Crystals with the Heusler structure: calculated shear modulus, lattice parameter a, elastic constant C11 and entropy at 298 K

The following table contains calculated shear modulus, lattice parameter a, elastic constant C11 and entropy at 298 K for 11 crystals with the Heusler structure. All calculations used PET-OMAD-S and were run in UPET.

```
crystal  shear modulus (GPa)  a (Å)  C11 (GPa)  entropy at 298 K (J/(K·mol of atoms))
YCu2Pb                  27.5   6.66      105.9                                     44
Zn2AgAu                 25.8   6.24      127.3                                     44
MgCdAg2                 21.8   6.58       85.4                                     42
YCu2Sn                  33.4   6.54      126.0                                     41
ScGaPd2                 27.2   6.29      150.3                                     39
TiInCu2                 43.7   6.16      148.5                                     36
TiGaCu2                 32.3   5.94      141.4                                     35
TiAlCu2                 50.5   5.96      157.5                                     31
Al2NiMo                 49.3   5.97      204.4                                     28
TiAlRu2                 96.4   6.02      336.4                                     26
LiAl2Pt                 50.1   6.04      143.5                                     25
```

The shear modulus ranges from 21.8 GPa for MgCdAg2 to 96.4 GPa for TiAlRu2. There is a general tendency for the entropy at 298 K to decrease as the shear modulus increases. YCu2Pb and MgCdAg2 depart from this trend: YCu2Pb has the higher shear modulus (27.5 GPa against 21.8 GPa), yet its entropy at 298 K is higher (44 J/(K·mol of atoms) against 42 J/(K·mol of atoms)). Taking the 4 entries that contain aluminium separately, we obtain a mean shear modulus of 61.6 GPa, against 30.2 GPa for the rest of the table.